Listed here are 10 point defects in crystals that contain selenium together with their maximum shift of a host atom, defect formation energy and outward shift of the neighbours, each obtained from a PET-OMat-S calculation in UPET.

```
crystal,crystal structure,defect,max. shift of a host atom (Å),defect formation energy (eV),mean outward shift of neighbours (Å)
Mg3ZnSe4,R-3m,"Mg-on-Zn antisite, cell of 32 atoms",0.03,-1.729,0.03
CuSe2,Pnnm,"Cu vacancy, cell of 23 atoms",0.06,0.453,0.02
SnPb2Se3,P-3m1,"Sn vacancy, cell of 23 atoms",0.08,1.411,0.04
Sn2Pb3Se2S3,R3m,"Sn-on-Se antisite (site 1 of 2), cell of 30 atoms",0.09,2.245,-0.02
Sn2SeS,R-3m,"Sn vacancy (next to 6 Se), cell of 31 atoms",0.11,0.607,0.06
HfPtTe2Se2,–,"Te-on-Se antisite (next to 1 Hf and 2 Pt), sheet, cell of 36 atoms",0.15,0.128,0.05
KNaLi2Se2,P4mm,"Se vacancy (site 2 of 2), cell of 23 atoms",0.16,4.189,0.04
NiSbSe,P2_13,"Se-on-Ni antisite, cell of 24 atoms",0.26,1.713,0.24
Cs5AgSe3,P-62m,"Cs vacancy (3-fold site), cell of 26 atoms",0.30,1.526,0.29
Bi2Sb2Te3Se3,–,"Sb vacancy (next to 1 Se and 5 Te), sheet, cell of 19 atoms",1.75,1.492,0.05
```

Taken as a whole, the table shows a tendency for the outward shift of the neighbours to be larger in crystals whose maximum shift of a host atom is larger. Not every pair follows the pattern. For the Sn-on-Se antisite in Sn2Pb3Se2S3 and the Mg-on-Zn antisite in Mg3ZnSe4, the maximum shifts of a host atom are 0.09 Å and 0.03 Å, so the Sn-on-Se antisite in Sn2Pb3Se2S3 has the larger maximum shift of a host atom, yet the outward shifts of the neighbours are -0.02 Å and 0.03 Å, and the outward shift of the neighbours of the Sn-on-Se antisite in Sn2Pb3Se2S3 is the smaller one. The Cs vacancy in Cs5AgSe3 shows the largest outward shift of the neighbours in the table (0.29 Å), while the smallest belongs to the Sn-on-Se antisite in Sn2Pb3Se2S3 (-0.02 Å). The defects are neutral, and their energies are given for atoms exchanged with the pure elements.